Computed birefringence, shear modulus, heat capacity at 300 K and Debye temperature of crystals of three elements

The table lists the birefringence, shear modulus, heat capacity at 300 K and Debye temperature of 9 crystals of three elements, calculated at the PBEsol level with VASP.

```
crystal   structure  birefringence, extraordinary less ordinary index  shear modulus (GPa)  isobaric heat capacity at 300 K (J/(K·mol of atoms))  elastic Debye temperature (K)
Cu3AgI4       P-43m                                              0.00                 12.8                                                    25                         161.43
Cu4IBr3       P-43m                                              0.00                 13.8                                                    25                         185.51
Cs3RbCl4      Pm-3m                                              0.00                  7.0                                                    26                         143.00
B4SbP3        P-43m                                              0.00                132.1                                                    16                         787.70
ZrSiO4       I4_1/a                                             -0.01                110.0                                                    17                         716.59
LaCuO2         R-3m                                             -0.12                 26.9                                                    21                         285.49
CsLuS2         R-3m                                             -0.15                 29.8                                                    24                         251.11
MgGeN2         R-3m                                             -0.21                152.9                                                    19                         820.07
LiYSe2         R-3m                                             -0.24                 28.2                                                    24                         286.77
```

Crystals with a higher Debye temperature tend to have a lower heat capacity at 300 K. A counterexample is given by MgGeN2 and B4SbP3. With a Debye temperature of 820.07 K, MgGeN2 exceeds B4SbP3 (787.70 K) in this respect, but its heat capacity at 300 K, 19 J/(K·mol of atoms), is higher than the 16 J/(K·mol of atoms) found for B4SbP3. The heat capacity at 300 K ranges from 16 J/(K·mol of atoms) for B4SbP3 to 26 J/(K·mol of atoms) for Cs3RbCl4.